**Calculated values: minimum direct gaps of crystals that contain tellurium**

The table below lists minimum direct gaps for 6 crystals that contain tellurium, calculated with CAM-B3LYP in VASP 6.6.1. Geometries come from an earlier relaxation with PBEsol. The average atomic mass column is taken from the chemical formula, not computed.

<table>
<tr><th>crystal</th><th>mean atomic mass (u)</th><th>minimum direct gap (eV)</th></tr>
<tr><td>NaIn3P2Te2 (P-4m2)</td><td>85.57</td><td>3.88</td></tr>
<tr><td>In3AuP2Te2 (P-4m2)</td><td>107.32</td><td>2.68</td></tr>
<tr><td>HgTe (wurtzite)</td><td>164.09</td><td>2.08</td></tr>
<tr><td>KIn3P2Te2 (P-4m2)</td><td>87.59</td><td>3.76</td></tr>
<tr><td>LiIn3P2Te2 (P-4m2)</td><td>83.57</td><td>4.16</td></tr>
<tr><td>In3AgP2Te2 (P-4m2)</td><td>96.18</td><td>3.30</td></tr>
</table>

Ranked by minimum direct gap, the list is the ranking by mean atomic mass read backwards. Minimum direct gap ranges from 2.08 eV for HgTe to 4.16 eV for LiIn3P2Te2. For LiIn3P2Te2 4.16 eV, NaIn3P2Te2 3.88 eV, KIn3P2Te2 3.76 eV, where one element moves down its group, each step gives a smaller value of minimum direct gap.